## Crystals that contain manganese: net spin moment per atom and formation energy

This table lists the net spin moment per atom and formation energy of 13 crystals that contain manganese. The values were calculated with PBEsol in Quantum ESPRESSO. The calculations did not produce the mean atomic mass. It was worked out from the formula.

<table>
<tr><th>crystal</th><th>net moment per atom (μB)</th><th>mean atomic mass (u)</th><th>formation energy (eV/atom)</th></tr>
<tr><td>NaMnF4 (Cmmm)</td><td>0.67</td><td>25.7</td><td>-2.5479</td></tr>
<tr><td>NaMnO2 (P-1)</td><td>0.00</td><td>27.5</td><td>-1.7625</td></tr>
<tr><td>Mn3SeO6 (R3)</td><td>0.70</td><td>34.0</td><td>-1.2823</td></tr>
<tr><td>V2MnRuO6 (R3)</td><td>0.70</td><td>35.4</td><td>-1.8282</td></tr>
<tr><td>MnNiCl4 (P4/nbm)</td><td>0.50</td><td>42.6</td><td>-0.6250</td></tr>
<tr><td>VMn2Si (Heusler)</td><td>0.19</td><td>47.2</td><td>-0.5912</td></tr>
<tr><td>Mn2FeCo3P3 (Amm2)</td><td>0.89</td><td>48.4</td><td>-0.6603</td></tr>
<tr><td>Mn6ZnAgCN (P4/mmm)</td><td>1.13</td><td>52.9</td><td>-0.0966</td></tr>
<tr><td>Mn2Re2O7 (Fd-3m)</td><td>0.90</td><td>54.0</td><td>-1.3493</td></tr>
<tr><td>BaSrMnWO6 (R-3m)</td><td>0.44</td><td>56.0</td><td>-2.5271</td></tr>
<tr><td>Mn3Ni2Pd (P2/m)</td><td>2.18</td><td>64.8</td><td>0.0234</td></tr>
<tr><td>MnAlCuSn (P4mm)</td><td>0.00</td><td>66.0</td><td>0.0383</td></tr>
<tr><td>TaMn2 (P6_3/mmc)</td><td>0.09</td><td>96.9</td><td>-0.2767</td></tr>
</table>

In this table, the formation energy and the net spin moment per atom are not clearly related.